# Computed volume per atom and formation energy for crystals that contain zirconium

I calculated the volume per atom and formation energy of 7 crystals that contain zirconium with PET-OMAD-S in UPET 0.3.1, and the table below lists the results. The mean atomic mass is not a result of the calculations. It follows from the formula.

| crystal | mean atomic mass (u) | volume per atom (Å³) | formation energy (eV/atom) |
|---|---|---|---|
| ZrTi (P-3m1) | 69.5 | 19.557 | 0.052 |
| Zr3Si5Ge4C4 (Pm) | 47.0 | 14.807 | -0.082 |
| ZrHfGa (Ima2) | 113.1 | 19.428 | -0.474 |
| ZrTiC (R3m) | 50.4 | 14.854 | -0.658 |
| Zr4AlInN2 (P-6m2) | 66.8 | 16.549 | -1.232 |
| Zr2HfTiN2 (Amm2) | 72.8 | 14.615 | -1.416 |
| Zr3Hf3N4 (C2/m) | 86.5 | 13.879 | -1.631 |

I get the lowest formation energy for Zr3Hf3N4 (-1.631 eV/atom) and the highest formation energy for ZrTi (0.052 eV/atom). Crystals with a larger volume per atom mostly have a higher formation energy as well, though not in every case. Compare Zr4AlInN2 and Zr3Si5Ge4C4. The volume per atom of Zr4AlInN2 is larger (16.549 Å³ against 14.807 Å³), and still its formation energy is lower (-1.232 eV/atom against -0.082 eV/atom). I should keep in mind that some of these crystals are only hypothetical. The calculations say nothing about whether they can be made.